## The minimum direct gap and effective hole mass of sheets that contain antimony

The table below lists the minimum direct gap and effective hole mass of 12 sheets that contain antimony, as calculated with PBE+D3(BJ) in VASP 6.6.1.

```
crystal	form	minimum direct gap (eV)	hole mass (mₑ)
Bi4Sb2Te6Se3	2 layers	0.498	0.252
BiSb5Te6Se3	2 layers	0.450	0.273
BiSb3Te2Se4	2 layers	0.514	0.276
Bi2Sb2Te4SeS	single layer	1.023	0.423
InSbSe3	2 layers	0.838	0.477
Sb2Te2O	single layer	0.901	0.478
Ga2Sb4Te3Se6	single layer	0.911	0.525
Cd2SbPS6	2 layers	1.393	0.626
Bi3SbTe5Se	3 layers	0.322	0.646
ScSb3Te4Se2	single layer	1.033	0.711
ScBi2SbTe6	single layer	1.248	0.852
SbI3	single layer	2.325	1.265
```

The table showed a tendency for the effective hole mass to be larger in crystals where the minimum direct gap was larger. One exception was Bi2Sb2Te4SeS, whose minimum direct gap of 1.023 eV was larger than the 0.322 eV of Bi3SbTe5Se, while its effective hole mass, 0.423 mₑ, was smaller than that of Bi3SbTe5Se, 0.646 mₑ.

Splitting the table gave a mean effective hole mass of 0.448 mₑ for the 8 crystals that contain selenium and of 0.805 mₑ for the others. The largest effective hole mass in the table was that of SbI3 (1.265 mₑ), and the smallest was that of Bi4Sb2Te6Se3 (0.252 mₑ).